### Table of minimum optical phonon frequency, density and maximum zone-centre phonon frequency without LO shift for crystals that contain cadmium

The table below lists the minimum optical phonon frequency, density and maximum zone-centre phonon frequency without LO shift of 15 crystals that contain cadmium, all calculated with PET-OMAD-S+D3(BJ) in UPET 0.3.1.

<table>
<tr><th>crystal</th><th>structure</th><th>min. optical phonon at Γ (cm⁻¹)</th><th>density (g/cm³)</th><th>max. phonon at Γ, no LO shift (cm⁻¹)</th></tr>
<tr><td>InCd2AuSe4</td><td>I-42m</td><td>−26.3</td><td>6.61</td><td>209.7</td></tr>
<tr><td>CdCu2SiTe4</td><td>I-42m</td><td>35.5</td><td>6.11</td><td>364.3</td></tr>
<tr><td>Cd2TeSe</td><td>R3m</td><td>23.9</td><td>5.96</td><td>184.6</td></tr>
<tr><td>InCd2AgSe4</td><td>I-42m</td><td>30.1</td><td>5.91</td><td>212.8</td></tr>
<tr><td>Zn4CdTe2Se3</td><td>R3m</td><td>22.8</td><td>5.81</td><td>240.9</td></tr>
<tr><td>ZnCd3Se4</td><td>P2_1</td><td>29.4</td><td>5.80</td><td>221.8</td></tr>
<tr><td>MgCd5Te6</td><td>P3m1</td><td>16.4</td><td>5.70</td><td>270.4</td></tr>
<tr><td>Cd5Se2S3</td><td>R3m</td><td>21.6</td><td>5.36</td><td>301.2</td></tr>
<tr><td>MgZn2CdSe4</td><td>Pm</td><td>32.7</td><td>5.07</td><td>308.0</td></tr>
<tr><td>CdZnS2</td><td>P-4m2</td><td>65.5</td><td>4.73</td><td>316.6</td></tr>
<tr><td>Zn4CdS5</td><td>R3m</td><td>37.1</td><td>4.51</td><td>361.9</td></tr>
<tr><td>MgCdPI</td><td>P3m1</td><td>31.3</td><td>4.25</td><td>399.1</td></tr>
<tr><td>MgZn2CdS4</td><td>Pm</td><td>44.5</td><td>3.96</td><td>380.9</td></tr>
<tr><td>Cd2BrCl3</td><td>P-6m2</td><td>−27.5</td><td>3.91</td><td>311.1</td></tr>
<tr><td>Mg2CdCl6</td><td>C2/m</td><td>45.7</td><td>3.16</td><td>352.2</td></tr>
</table>

- Broadly speaking, crystals whose density is higher mostly have a lower maximum zone-centre phonon frequency without LO shift.
- This does not hold for CdCu2SiTe4 and Cd5Se2S3. The density of CdCu2SiTe4 is higher (6.11 g/cm³ against 5.36 g/cm³), but its maximum zone-centre phonon frequency without LO shift of 364.3 cm⁻¹ is higher than the 301.2 cm⁻¹ of Cd5Se2S3.
- The same happens with Zn4CdS5 and Cd2BrCl3: Zn4CdS5 has the higher density (4.51 g/cm³ vs 3.91 g/cm³), while its maximum zone-centre phonon frequency without LO shift (361.9 cm⁻¹) is higher than that of Cd2BrCl3 (311.1 cm⁻¹).
- Averaged over the 7 entries that contain selenium, the density comes to 5.79 g/cm³, against 4.54 g/cm³ for the remaining crystals.

As is usual, the table gives imaginary phonon frequencies as negative values. Any structure with such a value is not stable in this form.